For this screening we calculated the band gaps of 9 crystals that contain scandium using LDA as implemented in CP2K 2026.2, and the results are collected in the table. We took structures that had already been relaxed with r2SCAN. The mean atomic mass in the table is not a calculated result but follows directly from each formula.

| crystal | band gap (eV) | mean atomic mass (u) |
|---|---|---|
| LaSc6AlN8 (C2/m) | 0.00 | 34.2 |
| ScZrHg6 (P-6m2) | 0.00 | 167.5 |
| ScAl2B5N8 (Cm) | 2.24 | 16.6 |
| Sc2Ga2InN5 (R3m) | 0.66 | 41.4 |
| Sc2AlBN4 (Pm) | 0.26 | 23.0 |
| YSc2In2N5 (R3m) | 0.60 | 47.8 |
| ScAlN2 (R-3m) | 0.63 | 25.0 |
| ScCu2IN2 (P-6m2) | 0.00 | 54.5 |
| ScSbS2 (C2/c) | 0.00 | 57.7 |

There is a general tendency for a larger band gap to come with a lower mean atomic mass, with some exceptions. Not every crystal fits, though. Sc2Ga2InN5 has a band gap of 0.66 eV against 0.26 eV for Sc2AlBN4, but its mean atomic mass, at 41.4 u, is higher than the 23.0 u of Sc2AlBN4.